The degree of spin polarisation near the Fermi level and volume per atom of 10 crystals that contain cobalt were calculated with PBE. The program was SIESTA. The results are in the table.

```
crystal	structure	degree of spin polarisation (%)	volume per atom (Å³)
Fe3Co2Pd	P-3m1	73.32	12.52
CoAg3	P-6m2	60.29	16.31
LaCoO3	Imma	72.21	11.53
Co2NiPt	Cmmm	72.93	12.36
CoPt2Rh	C2/m	26.58	14.35
CdCoO2	P-4m2	91.19	13.93
FeCoNi	Pmm2	59.82	11.19
CoIr3	Pmmm	7.15	13.68
Co2NiPt3	P-3m1	79.26	13.72
YCoCu	Imma	26.76	15.83
```

CoAg3 has the largest volume per atom in the table, 16.31 Å³. The smallest volume per atom belongs to FeCoNi, with 11.19 Å³. Sort the crystals by volume per atom. The degree of spin polarisation near the Fermi level then rises and falls without a clear trend. Compare CoIr3 with Co2NiPt3. The volume per atom is almost equal, 13.68 Å³ and 13.72 Å³. But the degree of spin polarisation near the Fermi level is 7.15 % for CoIr3 and 79.26 % for Co2NiPt3. Now group the crystals. Those that contain nickel number 3. Their volume per atom averages 12.42 Å³, against 14.02 Å³ for the others.